**A table of elastic constant C44, bulk modulus and mean nearest-neighbour distance for crystals that contain silver**

Listed in the table are the elastic constant C44, bulk modulus and mean nearest-neighbour distance of 14 crystals that contain silver, computed with MACE-MPA-0 using the MACE code.

```
crystal,structure,C44 (GPa),bulk modulus (GPa),mean nearest-neighbour distance (Å)
CaAg4Sb2,R-3m,11.16,49.5,2.9024
BaYAg2O5,P4/mmm,13.46,86.1,2.2387
Ni3Ag2,R-3m,30.86,134.9,2.5507
AgSnBi,R-3m,16.59,28.3,2.8949
Al6Ni3Ag,P-3m1,64.41,126.3,2.4852
Li3Ag2BrCl4,R3m,4.28,22.9,2.4755
AgPt2BiO4,I4/mmm,24.09,153.9,2.0661
AgBO2,I-42d,83.67,177.5,1.7454
Mn2NiAg,P4/mmm,78.39,113.8,2.6115
Ni2AgSn,Heusler,70.41,131.5,2.6750
TaNbAg2O6,P4/m,56.11,159.6,2.1245
Ta2Co3Ag,R-3m,61.45,206.6,2.5743
AlGaAg2S4,I-42m,24.72,60.5,2.3654
Al4CuAg,P4/mmm,27.06,73.1,2.5574
```

- As a rule, though not without exceptions, the crystals whose elastic constant C44 is higher also have a higher bulk modulus.
- One exception is worth pointing out: Mn2NiAg has a higher elastic constant C44 than AgPt2BiO4 (78.39 GPa against 24.09 GPa), but its bulk modulus is lower, 113.8 GPa compared with 153.9 GPa.
- Comparing Ni2AgSn with TaNbAg2O6 gives another counterexample. The elastic constant C44 of Ni2AgSn, at 70.41 GPa, is higher than the 56.11 GPa of TaNbAg2O6, whereas its bulk modulus, at 131.5 GPa, is lower than the 159.6 GPa found for TaNbAg2O6.
- It helps to split the table in two. Of the crystals, 4 contain oxygen, and their mean bulk modulus is 144.3 GPa, whereas the other crystals have a mean of 94.7 GPa.
- At one end of the range is Ta2Co3Ag, whose bulk modulus is highest in the table at 206.6 GPa, and at the other end is Li3Ag2BrCl4, whose bulk modulus is lowest, at 22.9 GPa.